Let us work through a set of 9 crystals that contain sulfur. Their band gaps were calculated with the unnamed plane-wave code at the r2SCAN+rVV10 level and are listed below. All crystal structures were first relaxed with PBEsol, and the calculations were then done on those structures. The mean atomic mass listed here follows from the formula and does not depend on the calculations.

| crystal | structure | mean atomic mass (u) | band gap (eV) |
|---|---|---|---|
| CrReS6 | P4/m | 54 | 0.00 |
| NaMoSO | R3m | 42 | 0.00 |
| Ti2NiSe2S2 | C2/m | 54 | 0.00 |
| Cd3SeS2 | P-3m1 | 80 | 0.25 |
| Pb2TeS | R-3m | 144 | 0.72 |
| ZnHgPb2S4 | Cm | 101 | 0.90 |
| Ag6WGeS8 | Pm | 73 | 0.92 |
| FeAsS | P2_1/c | 54 | 0.93 |
| MgZnSeS | R3m | 50 | 2.19 |

Plotting band gap against mean atomic mass for this table would show a scatter without a clear trend.